## Minimum direct gaps results for crystals of four elements

The following minimum direct gaps values were obtained from VASP calculations with PBE+U. The set comprised 10 crystals of four elements. The structures were not relaxed in these runs. They had been relaxed earlier with PBEsol. Unlike the other columns, the mean atomic mass came directly from the composition.

| crystal | structure | minimum direct gap (eV) | mean atomic mass (u) |
|---|---|---|---|
| SrTi2SnO6 | P4/mmm | 2.2 | 39.81 |
| SrHfAl2O6 | P4/mmm | 2.8 | 41.61 |
| Mg2Zn3CdO6 | P3m1 | 1.9 | 37.76 |
| SrTiAl2O6 | P4/mmm | 1.0 | 28.54 |
| Ti2SnPb3O9 | Cmmm | 2.7 | 65.34 |
| Li2NbSbO6 | R-3 | 3.3 | 32.45 |
| Ti2SnPbO6 | P4/mmm | 1.8 | 51.76 |
| CdPbSeS | P3m1 | 1.6 | 107.66 |
| CdSiH2O4 | Pm | 2.7 | 25.81 |
| KYHf2O6 | I-42m | 4.3 | 58.10 |

The upper end of the minimum direct gap range was 4.3 eV, for KYHf2O6. The lower end was 1.0 eV, for SrTiAl2O6. The mean atomic mass and the minimum direct gap appeared unrelated for this set. A mean minimum direct gap of 1.9 eV was found for the 4 crystals that contain titanium, compared with 2.8 eV for the remainder.